### Films with (10-10) faces that contain palladium: surface energy, net spin moment per atom and density of states near the Fermi level

Below are 6 films with (10-10) faces that contain palladium with their surface energy, net spin moment per atom and density of states near the Fermi level. All values were calculated with PBEsol using GPAW.

| crystal | crystal structure | film | surface energy (J/m²) | net moment per atom (μB) | DOS within 0.2 eV of the Fermi level (states/eV per atom) |
|---|---|---|---|---|---|
| CoPdSn2(10-10) | P-3m1 | 3.4 Å | 1.3 | 0.28 | 1.191 |
| NiPd(10-10) | R-3m | 5.4 Å | 2.1 | 0.56 | 1.671 |
| CrPdSb2(10-10) | P-3m1 | 10.6 Å | 0.9 | 0.74 | 0.562 |
| CoPd(10-10) | NiAs type | 9.2 Å | 1.8 | 1.11 | 1.176 |
| MnPdGe(10-10) | P-62m | 16.3 Å | 1.6 | 1.15 | 0.418 |
| FePd(10-10) | NiAs type | 9.2 Å | 1.8 | 1.64 | 0.811 |

Crystals with a higher density of states near the Fermi level mostly have a smaller net spin moment per atom. The tendency fails for NiPd(10-10) and CoPdSn2(10-10). Although NiPd(10-10) has the higher density of states near the Fermi level (1.671 states/eV per atom against 1.191 states/eV per atom), its net spin moment per atom is larger (0.56 μB against 0.28 μB). Nearly equal density of states near the Fermi level does not mean nearly equal net spin moment per atom. For CoPdSn2(10-10) and CoPd(10-10) the density of states near the Fermi level is 1.191 states/eV per atom and 1.176 states/eV per atom, the net spin moment per atom 0.28 μB and 1.11 μB.